The table lists maximum shift of a host atom and defect formation energy for 8 point defects in crystals that contain beryllium, all calculated at the PET-OMat-S level with UPET 0.3.1.

| crystal | crystal structure | defect | max. shift of a host atom (Å) | defect formation energy (eV) |
|---|---|---|---|---|
| Zn2BeTeSe2 | P3m1 | Zn-on-Te antisite, cell of 24 atoms | 0.137 | 3.87 |
| ZnBeSe2 | P3m1 | Be vacancy, cell of 35 atoms | 0.263 | 2.86 |
| Be3Ga | P-6m2 | Ga vacancy, cell of 47 atoms | 0.115 | -0.47 |
| BeAl2Ni3 | Cmmm | Al-on-Ni antisite (12-fold site), cell of 24 atoms | 0.234 | 1.18 |
| ZnBe3O4 | Amm2 | Be vacancy (site 2 of 2), cell of 31 atoms | 0.347 | 7.42 |
| YNbBe2Si2 | P-3m1 | Be-on-Si antisite, cell of 24 atoms | 0.066 | 1.04 |
| ZnBeTeSe | Pmm2 | Be-on-Te antisite, cell of 32 atoms | 0.670 | 4.14 |
| Be4TeSe3 | P-43m | Be interstitial, cell of 33 atoms | 1.056 | 3.84 |

The defect formation energy mostly follows the maximum shift of a host atom: the larger the one, the higher the other, with some exceptions. Compare the Be vacancy in ZnBeSe2 with the Zn-on-Te antisite in Zn2BeTeSe2. The maximum shift of a host atom of the Be vacancy in ZnBeSe2 is 0.263 Å, that of the Zn-on-Te antisite in Zn2BeTeSe2 0.137 Å, and yet the defect formation energy of the Be vacancy in ZnBeSe2 (2.86 eV) is lower than that of the Zn-on-Te antisite in Zn2BeTeSe2 (3.87 eV). Here too the tendency breaks down. With 1.056 Å, the Be interstitial in Be4TeSe3 has a larger maximum shift of a host atom than the Be vacancy in ZnBe3O4 (0.347 Å). Its defect formation energy of 3.84 eV is nonetheless lower than the 7.42 eV found for the Be vacancy in ZnBe3O4. At 1.056 Å, the maximum shift of a host atom of the Be interstitial in Be4TeSe3 is the largest in the set, while the Be-on-Si antisite in YNbBe2Si2 sits at the bottom with 0.066 Å. The 3 crystals that contain tellurium have a mean maximum shift of a host atom of 0.621 Å. The others average 0.205 Å. The defects are neutral. Their energies are for atoms exchanged with the pure elements.